Worked example: net spin moment per atom and density of states near the Fermi level for crystals of space group P3m1

Below are 6 crystals of space group P3m1. Their net spin moment per atom and density of states near the Fermi level were computed at the rSCAN level with GPAW 26.7.0. Before these calculations, all structures had been relaxed with PBEsol. The mean atomic mass is not a calculated result. It follows directly from the chemical formula.

<table>
<tr><th>crystal</th><th>net moment per atom (μB)</th><th>DOS within 0.2 eV of the Fermi level (states/eV per atom)</th><th>mean atomic mass (u)</th></tr>
<tr><td>FeCoPt</td><td>1.70</td><td>0.923</td><td>103</td></tr>
<tr><td>FeCoCu</td><td>1.46</td><td>1.009</td><td>59</td></tr>
<tr><td>Co2NCl</td><td>0.80</td><td>0.652</td><td>42</td></tr>
<tr><td>NiCu</td><td>0.29</td><td>0.955</td><td>61</td></tr>
<tr><td>TiWCN</td><td>0.24</td><td>0.138</td><td>64</td></tr>
<tr><td>TiSi2SnC2</td><td>0.07</td><td>0.341</td><td>41</td></tr>
</table>

There is a general trend between the net spin moment per atom and the density of states near the Fermi level. It is not strict, but a larger net spin moment per atom mostly means a higher density of states near the Fermi level. FeCoPt and FeCoCu run against this tendency. Although FeCoPt has the larger net spin moment per atom (1.70 μB, compared with 1.46 μB for FeCoCu), its density of states near the Fermi level of 0.923 states/eV per atom is lower than the 1.009 states/eV per atom of FeCoCu. Look at the column for the net spin moment per atom. Its largest entry, 1.70 μB, is that of FeCoPt. Its smallest entry, 0.07 μB, is that of TiSi2SnC2.